The ionisation energy and band gap shown in the table for 7 sheets that contain tellurium are not measured but computed, using PBE+rVV10L as implemented in VASP 6.6.1. It should be kept in mind that the geometries come from a prior relaxation with PBE+D3(BJ).

```
crystal                      form  ionisation energy (eV)  band gap (eV)
Bi2TeSe2     parallel, Se over Bi                    5.57            0.8
Ga4TeSe3                 2 layers                    5.44            1.2
BiSbTe3              single layer                    5.11            0.8
BiSb3Te4Se2          single layer                    5.02            0.7
BiSbTe2Se                2 layers                    4.94            0.4
GaTe                     3 layers                    4.70            0.6
WTeSe                    4 layers                    4.12            0.6
```

If we order the crystals by ionisation energy, we see that those with a higher ionisation energy mostly also have a larger band gap, though not in every case. A counterexample is provided by BiSbTe2Se, whose ionisation energy of 4.94 eV is higher than the 4.12 eV of WTeSe, while its band gap (0.4 eV) is nevertheless smaller than the 0.6 eV of WTeSe. The band gap ranges from 0.4 eV for BiSbTe2Se up to 1.2 eV for Ga4TeSe3, so these two crystals mark the smallest and the largest band gap in the table.